The table lists the band gaps of 8 crystals of space group R3m that contain tin, calculated with MS2 in GPAW 26.7.0. All crystal structures had previously been relaxed using PBEsol. The mean atomic mass is fixed by the formula of each crystal.

```
crystal	band gap (eV)	mean atomic mass (u)
Ti2GeSnO8	4.07	35
TiGeSn2O8	2.93	40
ZrGe2SnO6	2.58	45
GeSn3O8	2.03	46
Hf2NiPtSn2	0.58	141
Si2GeSn	0.47	62
GeSnTeS	0.19	88
Hf2GeSn	0.00	137
```

Crystals with a larger band gap tend to have a lower mean atomic mass. The tendency does not hold for Hf2NiPtSn2 and GeSnTeS. Although Hf2NiPtSn2 has a larger band gap, 0.58 eV against 0.19 eV, its mean atomic mass of 141 u is higher than the 88 u of GeSnTeS. The mean band gap is 2.90 eV for the 4 crystals that contain oxygen and 0.31 eV for the others. The largest band gap in the table belongs to Ti2GeSnO8, at 4.07 eV, and the smallest to Hf2GeSn, at 0.00 eV.